This table contains volume per atom and density of 14 crystals that contain tin, computed at the PET-OMat-S level with UPET. Unlike the other columns, the mean atomic mass follows from the formula alone.

| crystal | volume per atom (Å³) | density (g/cm³) | mean atomic mass (u) |
|---|---|---|---|
| CoIr3Sn4 (R3) | 17.4 | 13.23 | 138.80 |
| CdSnSb2 (Amm2) | 36.5 | 5.40 | 118.66 |
| SiGe3Sn4 (P3m1) | 29.4 | 5.08 | 90.10 |
| Si2Sn3 (Cm) | 29.6 | 4.63 | 82.46 |
| Ni4CuAgSn2 (Pm) | 14.1 | 9.47 | 80.45 |
| TiFeSn (half-Heusler) | 18.1 | 6.80 | 74.14 |
| SiSn (CsCl type) | 21.5 | 5.66 | 73.40 |
| Li2AgSn2 (I4_1/amd) | 21.6 | 5.52 | 71.83 |
| TiFe2Sn (Heusler) | 13.8 | 8.37 | 69.57 |
| Mn5NiGeSn (Amm2) | 13.2 | 8.28 | 65.59 |
| Si5Ge2Sn3 (R3m) | 25.3 | 4.22 | 64.18 |
| Ba3ZrSn2O9 (P4/mmm) | 14.9 | 6.59 | 58.98 |
| Ge5Sn2C5 (Pm) | 16.1 | 5.67 | 55.05 |
| Ge2SnO6 (C222) | 18.7 | 3.55 | 40.00 |

CdSnSb2 shows the largest volume per atom of the table and Mn5NiGeSn the smallest. Crystals with a higher density mostly have a smaller volume per atom. An exception is seen for CdSnSb2 and Ge2SnO6: CdSnSb2 has the higher density of the two (5.40 g/cm³ against 3.55 g/cm³), yet its volume per atom is larger (36.5 Å³ against 18.7 Å³). Density is mean atomic mass divided by volume per atom. For CdSnSb2, the mean atomic mass is 118.66 u, against 40.00 u for Ge2SnO6, and this difference outweighs the larger volume per atom of CdSnSb2. CdSnSb2 is therefore the denser. A further exception is given by CoIr3Sn4 and Mn5NiGeSn: the density of CoIr3Sn4 is higher (13.23 g/cm³ against 8.28 g/cm³), yet its volume per atom is larger (17.4 Å³ against 13.2 Å³). The larger volume per atom of CoIr3Sn4 is outweighed by its heavier atoms, with a mean atomic mass of 138.80 u against 65.59 u for Mn5NiGeSn. As density is mean atomic mass over volume per atom, CoIr3Sn4 is the denser of the two. A mean volume per atom of 26.4 Å³ is found for the 4 crystals that contain silicon. For the others, the mean is 18.4 Å³.